Computed band gaps of selected crystals that contain cadmium

The table below lists the band gaps of 11 crystals that contain cadmium, calculated with r2SCAN+D3(BJ) in VASP 6.6.1. The crystal structures had been relaxed with r2SCAN before these calculations were carried out. No calculation was needed for the mean atomic mass, which is obtained from the formula.

| crystal | structure | band gap (eV) | mean atomic mass (u) |
|---|---|---|---|
| MgCdSi4Sn2O12 | C2 | 3.7 | 33.92 |
| CdCO3 | R-3c | 3.4 | 34.48 |
| Mg3Cd2O5 | R-3m | 2.4 | 37.77 |
| Mg2ZnCd3S6 | P2/m | 0.8 | 53.63 |
| CdAg2HgAs2S6 | P1 | 1.6 | 72.58 |
| CdCu2SnSe4 | I-42m | 0.0 | 84.26 |
| Cd2TeS | R3m | 0.5 | 96.12 |
| SrCd | CsCl type | 0.0 | 100.02 |
| CdAg | CsCl type | 0.0 | 110.14 |
| Cd3Te2Se | C222 | 0.4 | 111.90 |
| CdSnSb2 | I-42d | 0.0 | 118.66 |

The band gap and the mean atomic mass broadly move in opposite directions. A crystal with a larger band gap will usually have a lower mean atomic mass, though not always. Cd3Te2Se and CdCu2SnSe4 go against this tendency. The band gap is larger for Cd3Te2Se (0.4 eV) than for CdCu2SnSe4 (0.0 eV), whereas the mean atomic mass of Cd3Te2Se, 111.90 u, is higher than that of CdCu2SnSe4, 84.26 u.